## Calculated shear modulus and formation energy for crystals that contain potassium

Below are shear modulus and formation energy of 6 crystals that contain potassium. All values come from WC calculations in SIESTA 5.4.2.

| crystal | structure | shear modulus (GPa) | formation energy (eV/atom) |
|---|---|---|---|
| KNa3O2 | Pn-3m | 16 | -1.2065 |
| KTiS2 | P-3m1 | 39 | -1.5729 |
| K2TaBiO6 | Fm-3m | 97 | -1.9601 |
| KNa2Cl3 | Immm | 12 | -2.0151 |
| KLaTi2O6 | Fm-3m | 118 | -3.3088 |
| CsKHfF6 | P3m1 | 11 | -3.6930 |

Of the crystals listed, KLaTi2O6 has the highest shear modulus (118 GPa) and CsKHfF6 the lowest shear modulus (11 GPa). The shear modulus and the formation energy show no clear relation in this table. Of the crystals listed, 3 contain oxygen. Their mean shear modulus is 77 GPa, compared with 21 GPa for the others.